For this exercise we took 12 crystals that contain arsenic and calculated their formation energy and mean nearest-neighbour distance with PBEsol, using VASP. The results are in the table.

| crystal | formation energy (eV/atom) | mean nearest-neighbour distance (Å) |
|---|---|---|
| AlB3Sb2As2 (Cmm2) | 0.3009 | 2.2188 |
| Al4BSb3As2 (Cm) | −0.0634 | 2.3836 |
| In5AsP3N (Imm2) | −0.0799 | 2.4566 |
| Ga2In3Sb3As2 (Cm) | −0.1130 | 2.5913 |
| In4SbAsP2 (I-42m) | −0.1410 | 2.6108 |
| Ga6As5N (P3m1) | −0.1827 | 2.3214 |
| GaIn3As2P2 (P3m1) | −0.2064 | 2.5182 |
| Ga3In3As5P (Cm) | −0.2235 | 2.4856 |
| SrAs2S6 (P-31m) | −0.3399 | 2.4240 |
| K4Mg4Sb3As (I4mm) | −0.6064 | 3.0484 |
| TaAsO4 (Pc) | −2.1828 | 1.8645 |
| CaVAsO6 (Cm) | −2.1975 | 1.7692 |

We looked for a trend between the mean nearest-neighbour distance and the formation energy and did not find one in this table. Of all the crystals, AlB3Sb2As2 had the highest formation energy (0.3009 eV/atom), while CaVAsO6 had the lowest (−2.1975 eV/atom).